The table lists the minimum direct gaps of 19 crystals that contain gallium, calculated with LDA in Quantum ESPRESSO. All structures were first relaxed with PBE and then used for these calculations. The mean atomic mass is independent of the calculations, being determined by the formula.

\begin{tabular}{lrr}
\hline
crystal & minimum direct gap (eV) & mean atomic mass (u) \\
\hline
AlGaSbP (R3m) & 0.173 & 62.4 \\
GaIn3P4 (R3m) & 0.181 & 67.3 \\
GaInN2 (I-42d) & 0.341 & 53.1 \\
AlGa3In4N8 (Pm) & 0.364 & 50.5 \\
Y2GaInN4 (Cm) & 0.855 & 52.3 \\
Ga5InN6 (R3) & 1.200 & 45.6 \\
Al2Ga3P5 (I-4m2) & 1.418 & 41.8 \\
GaCuO2 (P6\_3/mmc) & 1.451 & 41.3 \\
GaN (wurtzite) & 1.722 & 41.9 \\
Al2GaP3 (Imm2) & 1.815 & 36.1 \\
AlGa5N6 (P31m) & 2.095 & 38.3 \\
AlGa2N3 (P-3m1) & 2.229 & 34.7 \\
Sc4Ga3BN8 (Pm) & 2.300 & 32.0 \\
ScAl2GaN4 (Pm) & 3.223 & 28.1 \\
GaAl3N4 (Pm) & 3.380 & 25.8 \\
LaYGa2O6 (P4/mmm) & 3.438 & 46.3 \\
Al3GaO6 (Cm) & 3.651 & 24.7 \\
AlGaO3 (R-3) & 3.860 & 28.9 \\
LiGaF4 (R-3m) & 4.494 & 25.4 \\
\hline
\end{tabular}

Among these crystals, the minimum direct gap is largest for LiGaF4 (4.494 eV) and smallest for AlGaSbP (0.173 eV). The mean atomic mass broadly decreases as the minimum direct gap increases across the table.

LaYGa2O6 is an exception: its minimum direct gap is larger than that of Al2GaP3 (3.438 eV against 1.815 eV), yet its mean atomic mass is higher (46.3 u against 36.1 u). Splitting the table into the 5 crystals that contain indium and the rest gives a mean minimum direct gap of 0.588 eV for the first group and 2.518 eV for the second. Although the minimum direct gap is almost equal for the two crystals (3.380 eV for GaAl3N4, 3.438 eV for LaYGa2O6), they differ clearly in mean atomic mass (25.8 u against 46.3 u).